### Crystals of space group Pmmm: lattice parameter b, volume per atom and formation energy

Listed below are 7 crystals of space group Pmmm together with their lattice parameter b, volume per atom and formation energy, as obtained from calculations with PET-MAD-S 1.6+D3(BJ) in UPET.

```json
[
  {"crystal": "Sc4AlGaN6", "b (Å)": 4.438, "volume per atom (Å³)": 10.43, "formation energy (eV/atom)": -1.7793},
  {"crystal": "YScAlN3", "b (Å)": 4.613, "volume per atom (Å³)": 11.46, "formation energy (eV/atom)": -1.7507},
  {"crystal": "YScGaN3", "b (Å)": 4.659, "volume per atom (Å³)": 11.84, "formation energy (eV/atom)": -1.4237},
  {"crystal": "YScInN3", "b (Å)": 4.699, "volume per atom (Å³)": 12.78, "formation energy (eV/atom)": -1.4282},
  {"crystal": "KAlAgF5", "b (Å)": 5.494, "volume per atom (Å³)": 14.64, "formation energy (eV/atom)": -3.0158},
  {"crystal": "K2SnPbICl5", "b (Å)": 6.035, "volume per atom (Å³)": 36.75, "formation energy (eV/atom)": -1.5324},
  {"crystal": "Cs2SnPbICl5", "b (Å)": 6.048, "volume per atom (Å³)": 37.51, "formation energy (eV/atom)": -1.6617}
]
```

Sorting the crystals by volume per atom gives exactly the same order as sorting them by lattice parameter b, with no exceptions. Taken as a group, the 4 crystals that contain scandium have a mean volume per atom of 11.63 Å³, against 29.63 Å³ for the rest of the table.